## Crystals of two elements: minimum direct gap, Poisson's ratio and Young's modulus

The table lists the minimum direct gap, Poisson's ratio and Young's modulus of 8 crystals of two elements, which we calculate with PBEsol in VASP.

| crystal | structure | minimum direct gap (eV) | Poisson's ratio | Young's modulus (GPa) |
|---|---|---|---|---|
| Si3Ge | Cmcm | 0.443 | 0.22 | 145 |
| Si3As4 | P-43m | 0.460 | 0.24 | 102 |
| SiC | Imm2 | 1.032 | 0.22 | 319 |
| SrP | P-62m | 1.074 | 0.26 | 71 |
| CsAu | CsCl type | 1.308 | 0.27 | 21 |
| TiS2 | I-42d | 1.728 | 0.23 | 23 |
| GeC | wurtzite | 2.905 | 0.18 | 362 |
| BeSe | wurtzite | 3.957 | 0.23 | 130 |

The table places CsAu at the top in Poisson's ratio, with 0.27, and GeC at the bottom, with 0.18. Where the Poisson's ratio is higher, the Young's modulus is usually lower. One exception involves Si3As4 and TiS2. The Poisson's ratio of Si3As4 is higher (0.24 against 0.23), but its Young's modulus is higher (102 GPa against 23 GPa).